Crystals that contain chromium: maximum zone-centre phonon frequency without LO shift, minimum optical phonon frequency and volume per atom

The table lists 7 crystals that contain chromium. For each one it gives the maximum zone-centre phonon frequency without LO shift, minimum optical phonon frequency and volume per atom. All values were calculated with PET-MAD-S 1.6 in UPET.

```
crystal,"max. phonon at Γ, no LO shift (cm⁻¹)",min. optical phonon at Γ (cm⁻¹),volume per atom (Å³)
TiCrRu2O8 (P2/m),773.75,122,10.101
NbCrN (P4/nmm),623.13,140,11.176
CrSi2 (P6_422),470.99,206,11.659
Cr3Ir (Pm-3n),226.91,-71,12.301
CrWTeO9 (P3m1),1006.96,-312,12.941
CrWO6 (P42_12),1077.93,-421,13.414
CrW3O12 (Pmm2),1024.48,-219,13.559
```

The volume per atom spans from 10.101 Å³ for TiCrRu2O8 to 13.559 Å³ for CrW3O12. Compare the volume per atom and minimum optical phonon frequency columns. Mostly, where the volume per atom is larger, the minimum optical phonon frequency is lower. Not all crystals follow it. CrSi2 has a larger volume per atom than TiCrRu2O8, 11.659 Å³ versus 10.101 Å³. Its minimum optical phonon frequency, however, is higher: 206 cm⁻¹ versus 122 cm⁻¹. Group the crystals by whether they contain tungsten. The 3 that do have a mean volume per atom of 13.305 Å³. Those that do not have a mean of 11.309 Å³. In this table, imaginary phonon frequencies are listed as negative numbers. A single such frequency is enough to show that the structure is not stable in this form.